We tabulate the bulk modulus and mean nearest-neighbour distance for 10 crystals that contain tin. Every entry was calculated. The method is PET-OMat-S, and the program is UPET.

```
crystal              bulk modulus (GPa)  mean nearest-neighbour distance (Å)
Sn7TeSe6 (C2/m)                   43.20                                 3.03
ScNbSn2 (Pmn2_1)                  91.36                                 2.85
SiSn4Pb3 (Cm)                     32.37                                 2.81
Sn6Pb2Te2Se5S (Pm)                19.15                                 2.80
CoAgSn2 (Pmn2_1)                  64.49                                 2.65
Mn3Ni3Sn2 (P4mm)                  95.91                                 2.64
Ni3Sn3Sb (Cm)                     99.98                                 2.60
NiCuSn (I4/mmm)                  119.33                                 2.56
Mn2CoCuGeSn (P-6m2)              105.67                                 2.48
SrFe2SnO6 (P4/mmm)               140.70                                 2.10
```

The bulk modulus mostly falls as the mean nearest-neighbour distance grows. A few crystals may break this pattern. Sn7TeSe6 and Sn6Pb2Te2Se5S go against this tendency. Sn7TeSe6 has the larger mean nearest-neighbour distance, 3.03 Å against 2.80 Å. Yet its bulk modulus is higher, 43.20 GPa against 19.15 GPa. Sn7TeSe6 has the largest mean nearest-neighbour distance in the table, at 3.03 Å. SrFe2SnO6 has the smallest, at 2.10 Å.